# Survey of density of states near the Fermi level and outward shift of the neighbours across point defects in crystals that contain nickel

The table lists 6 point defects in crystals that contain nickel with their density of states near the Fermi level and outward shift of the neighbours. All values were calculated with PBEsol in Quantum ESPRESSO 7.5.

```
crystal     crystal structure                                      defect  DOS within 0.4 eV of the Fermi level (states/eV per atom)  mean outward shift of neighbours (Å)
V13Ni3                 P4/mmm  Ni vacancy (site 2 of 3), cell of 31 atoms                                                       1.21                                -0.125
CoNi                     R-3m         Ni-on-Co antisite, cell of 32 atoms                                                       1.16                                 0.003
MnFeCo3Ni3               R-3m         Co-on-Fe antisite, cell of 32 atoms                                                       1.12                                -0.013
FeNi2Pd                P4/mmm         Ni-on-Fe antisite, cell of 32 atoms                                                       0.93                                 0.003
MnNiSb           half-Heusler         Sb-on-Ni antisite, cell of 24 atoms                                                       0.50                                 0.251
CoNiSi4                P4/mmm         Si-on-Ni antisite, cell of 24 atoms                                                       0.25                                 0.094
```

- The density of states near the Fermi level spans a range from 0.25 states/eV per atom for the Si-on-Ni antisite in CoNiSi4 to 1.21 states/eV per atom for the Ni vacancy in V13Ni3.
- Crystals with a higher density of states near the Fermi level tend to have a smaller outward shift of the neighbours. The rule is not strict.
- Compare the Ni-on-Co antisite in CoNi and the Co-on-Fe antisite in MnFeCo3Ni3. The density of states near the Fermi level of the Ni-on-Co antisite in CoNi is higher, at 1.16 states/eV per atom against 1.12 states/eV per atom. Yet its outward shift of the neighbours is larger: 0.003 Å against -0.013 Å.